# Fermi velocity and volume per atom of crystals that contain cadmium, calculated

The table gives Fermi velocity and volume per atom of 8 crystals that contain cadmium. These are calculated values, obtained with PBE+D3(BJ) in GPAW.

```
crystal	structure	mean Fermi velocity (×10⁵ m/s)	volume per atom (Å³)
CdHgAsCl	P3m1	3.6	29.9
CdSnAs2	R3m	3.8	28.3
SrCdSi	P-6m2	4.2	26.2
CdTe	NiAs type	4.9	27.4
Li3Cd	Fm-3m	8.0	16.7
Al2Cd	I4/mmm	13.4	18.0
CdAg	CsCl type	14.6	18.3
Cd2AgAu	Heusler	14.6	18.4
```

Sorting by Fermi velocity roughly reverses the order by volume per atom. A higher Fermi velocity mostly means a smaller volume per atom. Cd2AgAu and Li3Cd do not fit. With 14.6 ×10⁵ m/s against 8.0 ×10⁵ m/s, Cd2AgAu has the higher Fermi velocity. Its volume per atom, 18.4 Å³, is nonetheless larger than that of Li3Cd, 16.7 Å³.